# Ionisation energy and net spin moment per atom across films with (110) faces that contain oxygen

PBE calculations in Quantum ESPRESSO 7.5 gave the ionisation energy and net spin moment per atom listed here for 6 films with (110) faces that contain oxygen.

```
crystal,crystal structure,film,ionisation energy (eV),net moment per atom (μB)
V2Mn2O7(110),C2/m,5.1 Å,6.0,0.909
NbCrO4(110),I4_1md,4.7 Å,5.8,0.500
VCrO4(110),Cmcm,13.9 Å,5.0,0.500
FeH4Cl2O2(110),C2/m,17.3 Å,4.1,0.444
Zn2NiO3(110),–,"10 Å, Ni at the surface",5.2,0.333
HfVO4(110),–,"7 Å, O at the surface",4.7,0.167
```

V2Mn2O7(110) tops the table in ionisation energy with 6.0 eV, while FeH4Cl2O2(110) is at the bottom with 4.1 eV. Net spin moment per atom and ionisation energy mostly rise together: a larger net spin moment per atom usually means a higher ionisation energy. VCrO4(110) and Zn2NiO3(110) are an exception. With 0.500 μB against 0.333 μB, VCrO4(110) has the larger net spin moment per atom, yet its ionisation energy of 5.0 eV is lower than the 5.2 eV of Zn2NiO3(110).